# Computed minimum direct gap and mean nearest-neighbour distance for a set of crystals that contain fluorine

This table lists 8 crystals that contain fluorine together with their minimum direct gap and mean nearest-neighbour distance, each computed with PBEsol as implemented in Quantum ESPRESSO.

```
crystal	minimum direct gap (eV)	mean nearest-neighbour distance (Å)
Be3NF3 (Pm-3m)	6.49	1.824
GeF2 (Pnma)	3.94	1.963
NaScF4 (P-6)	6.06	2.164
Mg3Br4F2 (I4/mmm)	3.31	2.258
SbF3 (Fm-3m)	3.51	2.428
LaOF (half-Heusler)	5.03	2.467
CaZnSbF (P4/nmm)	0.31	2.535
CsBr2F (P4/mmm)	1.78	2.541
```

Of the crystals considered, CsBr2F has the largest mean nearest-neighbour distance, at 2.541 Å, whereas Be3NF3 has the smallest, at 1.824 Å. The mean nearest-neighbour distance and the minimum direct gap broadly move in opposite directions: where the former is larger, the latter is usually smaller. One exception is LaOF relative to Mg3Br4F2. The mean nearest-neighbour distance is 2.467 Å for LaOF and 2.258 Å for Mg3Br4F2, but the minimum direct gap of LaOF, 5.03 eV, is larger than the 3.31 eV of Mg3Br4F2.